## Sheets that contain selenium: maximum atomic spin moment and mean nearest-neighbour distance

Here we give the maximum atomic spin moment and mean nearest-neighbour distance of 7 sheets that contain selenium. The values come from PBE calculations in VASP.

| crystal | max. spin moment of an atom (μB) | mean nearest-neighbour distance (Å) |
|---|---|---|
| HfMoTe2Se2 | 0.27 | 2.66 |
| Ti2ReSn2Se10 | 0.38 | 2.58 |
| HfVSe2S2 | 1.17 | 2.48 |
| Cr2SeS2 | 2.99 | 2.31 |
| MnSbSe3 | 3.14 | 2.57 |
| Mn2SbPSe6 | 3.77 | 2.44 |
| MnAlGaSe4 | 4.04 | 2.46 |

The mean nearest-neighbour distance and the maximum atomic spin moment tend to move in opposite ways. A larger mean nearest-neighbour distance usually comes with a smaller maximum atomic spin moment. Among the departures from this tendency is MnAlGaSe4. Its mean nearest-neighbour distance of 2.46 Å exceeds the 2.31 Å of Cr2SeS2, whereas its maximum atomic spin moment (4.04 μB) is larger than the 2.99 μB found for Cr2SeS2. The mean nearest-neighbour distance is largest for HfMoTe2Se2 (2.66 Å) and smallest for Cr2SeS2 (2.31 Å).